Calculations with RPBE in SIESTA gave the mean nearest-neighbour distance, formation energy and lattice parameter c listed here for 6 crystals of space group Amm2 that contain cadmium. No calculation is needed for the mean atomic mass, which follows from the formula.

| crystal | mean nearest-neighbour distance (Å) | formation energy (eV/atom) | c (Å) | mean atomic mass (u) |
|---|---|---|---|---|
| La2GaCd | 3.16 | -0.39 | 12.5609 | 114.99 |
| La2CdPb | 3.28 | -0.43 | 12.3634 | 149.36 |
| La2CdSi | 3.04 | -0.46 | 11.8408 | 104.58 |
| Al11Cd | 2.83 | 0.05 | 14.9514 | 34.10 |
| La2CdGe | 3.09 | -0.55 | 11.9305 | 115.72 |
| La2CdSn | 3.22 | -0.53 | 12.2523 | 127.23 |

Crystals with a larger lattice parameter c mostly have a higher formation energy as well. Compare La2CdGe and La2CdSi: the lattice parameter c is 11.9305 Å for La2CdGe and 11.8408 Å for La2CdSi, while the formation energy is -0.55 eV/atom and -0.46 eV/atom. So the crystal with the larger lattice parameter c here has the lower formation energy. The largest lattice parameter c in the table belongs to Al11Cd, at 14.9514 Å, and the smallest to La2CdSi, at 11.8408 Å. The series La2CdSi 11.8408 Å, La2CdGe 11.9305 Å, La2CdSn 12.2523 Å, La2CdPb 12.3634 Å shows the lattice parameter c rising at every step down the group.